# Degree of spin polarisation near the Fermi level and density of crystals of space group R-3m

The table lists degree of spin polarisation near the Fermi level and density for 7 crystals of space group R-3m. All values were calculated with PBE in VASP.

| crystal | degree of spin polarisation (%) | density (g/cm³) |
|---|---|---|
| Zr2Co3Os | 10.10 | 10.5 |
| CoCu | 64.34 | 8.9 |
| CoRu4 | 6.44 | 11.5 |
| Al2FeB6 | 72.58 | 3.9 |
| FeNi4Ru3 | 15.60 | 10.1 |
| Mn2InNi4Sb | 27.96 | 8.7 |
| PrY | 61.20 | 5.8 |

Of all entries, CoRu4 has the highest density (11.5 g/cm³). Al2FeB6 has the lowest (3.9 g/cm³). The density and the degree of spin polarisation near the Fermi level tend to move in opposite directions. CoCu and Mn2InNi4Sb go against the tendency. The density is higher for CoCu, at 8.9 g/cm³ against 8.7 g/cm³. Its degree of spin polarisation near the Fermi level is still higher, at 64.34 % against 27.96 %. For the 3 crystals that contain cobalt, the mean density is 10.3 g/cm³. For the rest it is 7.1 g/cm³.